A table of density of states near the Fermi level and lattice parameter c for crystals of the NiAs type

We calculated the density of states near the Fermi level and lattice parameter c of 9 crystals of the NiAs type with PBE, using VASP. The results are shown in the table below.

| crystal | DOS within 0.2 eV of the Fermi level (states/eV per atom) | c (Å) |
|---|---|---|
| TiAl | 1.193 | 9.25 |
| InSn | 0.494 | 6.39 |
| CoRh | 1.379 | 8.41 |
| NiSe | 0.664 | 5.22 |
| VAs | 0.729 | 6.56 |
| IrSn | 0.406 | 5.66 |
| ZrTe | 0.393 | 7.93 |
| CuRh | 1.413 | 8.61 |
| ZnAu | 0.257 | 5.46 |

There is a tendency in the table: where the lattice parameter c is larger, the density of states near the Fermi level is usually higher as well. It is a tendency, not a strict law, so some crystals may not follow it. We can see an exception when we compare ZrTe with NiSe. ZrTe has the larger lattice parameter c (7.93 Å against 5.22 Å), and yet its density of states near the Fermi level of 0.393 states/eV per atom is lower than the 0.664 states/eV per atom of NiSe. The crystal with the largest lattice parameter c is TiAl (9.25 Å), and the one with the smallest lattice parameter c is NiSe (5.22 Å).